This table gives density, mean nearest-neighbour distance, density of states near the Fermi level and minimum optical phonon frequency for 6 crystals of space group P6_3/mmc. None of these values are measured. They come from PBE calculations carried out in Quantum ESPRESSO.

```
crystal  density (g/cm³)  mean nearest-neighbour distance (Å)  DOS within 0.2 eV of the Fermi level (states/eV per atom)  min. optical phonon at Γ (cm⁻¹)
Re                20.694                                2.754                                                      0.730                             84.1
Al                 2.715                                2.848                                                      0.405                             80.7
WMoN2             12.542                                2.168                                                      0.361                             95.7
Cu                 8.877                                2.555                                                      0.317                             77.1
Au                18.235                                2.912                                                      0.296                             24.7
Sn                 5.374                                2.872                                                      0.054                             28.3
```

WMoN2 has the highest minimum optical phonon frequency in the table (95.7 cm⁻¹), and Au the lowest (24.7 cm⁻¹). Crystals with a larger mean nearest-neighbour distance mostly have a lower minimum optical phonon frequency, though this is a tendency and not a strict rule.

Re and Cu go against this trend. Re has the larger mean nearest-neighbour distance of the two (2.754 Å against 2.555 Å), yet its minimum optical phonon frequency (84.1 cm⁻¹) is higher than that of Cu (77.1 cm⁻¹). Although the mean nearest-neighbour distance of Al (2.848 Å) is close to that of Sn (2.872 Å), their minimum optical phonon frequencies differ clearly, at 80.7 cm⁻¹ and 28.3 cm⁻¹.